## Results for crystals of space group P2/m that contain molybdenum: Poisson's ratio, mean nearest-neighbour distance, Debye temperature and longitudinal speed of sound

Calculations with SevenNet-l3i5 in SevenNet yield the Poisson's ratio, mean nearest-neighbour distance, Debye temperature and longitudinal speed of sound for 8 crystals of space group P2/m that contain molybdenum. These values make up the table.

```
crystal	Poisson's ratio	mean nearest-neighbour distance (Å)	elastic Debye temperature (K)	longitudinal speed of sound (km/s)
HfV2MoN4	0.3259	2.14	520.99	6.61
TiMo3N4	0.3296	2.16	592.69	7.61
HfWMo2N4	0.3316	2.20	471.13	6.16
NbWMo2	0.3960	2.73	285.40	5.20
TaNbMo2	0.4060	2.77	259.61	4.97
NiMo	0.4105	2.62	308.61	5.56
TiNbMo2	0.4227	2.73	247.12	5.09
HfTiMo2	0.4231	2.74	212.54	4.46
```

- As a rule, a higher longitudinal speed of sound goes with a smaller mean nearest-neighbour distance, though the rule need not hold for every pair.
- The tendency does not hold for TiMo3N4 and HfV2MoN4. Although the longitudinal speed of sound is higher for TiMo3N4, at 7.61 km/s compared with 6.61 km/s, its mean nearest-neighbour distance of 2.16 Å is larger than the 2.14 Å of HfV2MoN4.
- The mean nearest-neighbour distance ranges from 2.14 Å for HfV2MoN4 to 2.77 Å for TaNbMo2.